For 9 crystals of the Cu3Au type, the density, net spin moment per atom and Poisson's ratio were calculated with PBE, using Quantum ESPRESSO 7.5, and are given below.

| crystal | density (g/cm³) | net moment per atom (μB) | Poisson's ratio |
|---|---|---|---|
| Fe3Pd | 8.753 | 2.14 | 0.44 |
| Co3Ag | 9.354 | 1.31 | 0.30 |
| FePd3 | 10.572 | 1.09 | 0.32 |
| FePt3 | 17.779 | 1.09 | 0.34 |
| FeIr3 | 18.750 | 0.82 | 0.26 |
| MnZn3 | 7.562 | 0.66 | 0.27 |
| CoAg3 | 9.640 | 0.43 | 0.35 |
| Ni3Au | 12.244 | 0.42 | 0.33 |
| VPd3 | 10.375 | 0.32 | 0.30 |

No clear relation between the net spin moment per atom and the Poisson's ratio was seen in this table.